This table covers 8 boron-doped crystals that contain germanium. For each, it gives the distance to the site's neighbours and maximum gap near the Fermi level. We calculated them with PBE in the unnamed plane-wave code.

```
crystal     crystal structure                     defect  mean distance to neighbours (Å)  max. gap near the Fermi level (eV)
Si2GeO6                    C2  B-doped, cell of 36 atoms                             1.48                               4.187
Si3Ge3N8                   Cc  B-doped, cell of 28 atoms                             1.63                               3.357
Si5GeN8                   I-4  B-doped, cell of 56 atoms                             1.64                               3.546
Ge3C5                   P-43m  B-doped, cell of 64 atoms                             1.74                               1.167
Si4GeC5                   R3m  B-doped, cell of 40 atoms                             1.78                               1.931
SiGe2Sn3C6                 Cm  B-doped, cell of 36 atoms                             1.83                               1.132
SiGeO4                   Cmmm  B-doped, cell of 48 atoms                             1.99                               2.654
SiGe                     P3m1  B-doped, cell of 24 atoms                             2.14                               0.427
```

In most cases, a larger distance to the site's neighbours comes with a smaller maximum gap near the Fermi level. B-doped SiGeO4 and B-doped Ge3C5 break the pattern. The distance to the site's neighbours is 1.99 Å for B-doped SiGeO4 and 1.74 Å for B-doped Ge3C5. The maximum gap near the Fermi level is 2.654 eV for B-doped SiGeO4 and 1.167 eV for B-doped Ge3C5, so that of B-doped SiGeO4 is larger.